The table below lists the lattice parameter a, maximum atomic spin moment and formation energy of 9 crystals of space group Ibam that contain carbon, calculated with PBE in VASP. The mean atomic mass column does not come from the calculations but from the chemical formula.

```
crystal	a (Å)	max. spin moment of an atom (μB)	mean atomic mass (u)	formation energy (eV/atom)
Lu2FeC4	7.42	0.00	64.8	-0.33
Y2FeC4	7.46	0.00	40.2	-0.31
Lu2CoC4	7.40	0.38	65.3	-0.30
Y2CoC4	7.44	0.32	40.7	-0.29
Y2MnC4	7.56	0.95	40.1	-0.28
Sc2VC4	7.73	0.33	27.0	-0.25
Y2MnB2C2	7.90	2.60	39.8	-0.10
Lu2FeB2C2	7.65	1.31	64.5	-0.08
Cr4PtPC2	5.27	1.05	57.3	0.16
```

The smallest lattice parameter a belongs to Cr4PtPC2, at 5.27 Å. The largest belongs to Y2MnB2C2, at 7.90 Å. The mean atomic mass and the lattice parameter a mostly move in opposite directions here: when the mean atomic mass is higher, the lattice parameter a tends to be smaller. Compare Lu2FeC4 and Cr4PtPC2: the mean atomic mass is higher for Lu2FeC4 (64.8 u, against 57.3 u), but the lattice parameter a is larger (7.42 Å, against 5.27 Å).

Some of these crystals exist only on paper, and calculations like these don't show which of them can actually be made.